**Density, lattice parameter a and band gap calculated for crystals of space group P-4m2**

For 10 crystals of space group P-4m2, the density, lattice parameter a and band gap were calculated with PBE+rVV10L using VASP 6.6.1 and are given below.

```
crystal	density (g/cm³)	a (Å)	band gap (eV)
In2AsP	5.0	4.27	0.000
ZnGeAs2	5.2	4.03	0.000
Li2MnCoP2	3.9	3.69	0.000
LuSbN2F2	7.9	3.66	0.372
Ga2AsP	4.6	3.96	0.881
LuNbO4	8.1	3.56	1.427
HfSnO4	8.7	3.58	1.781
MgZnO2	4.2	3.28	1.847
LuTaN2F2	9.8	3.62	2.239
ZrHfO4	8.2	3.60	4.243
```

In2AsP shows the largest lattice parameter a in the table, 4.27 Å, while MgZnO2 shows the smallest, 3.28 Å. As a tendency, the band gap is smaller for the crystals with a larger lattice parameter a. LuTaN2F2 and LuNbO4 run against this tendency. The lattice parameter a is 3.62 Å for LuTaN2F2 and 3.56 Å for LuNbO4, but the band gap of LuTaN2F2, 2.239 eV, is larger than that of LuNbO4, 1.427 eV.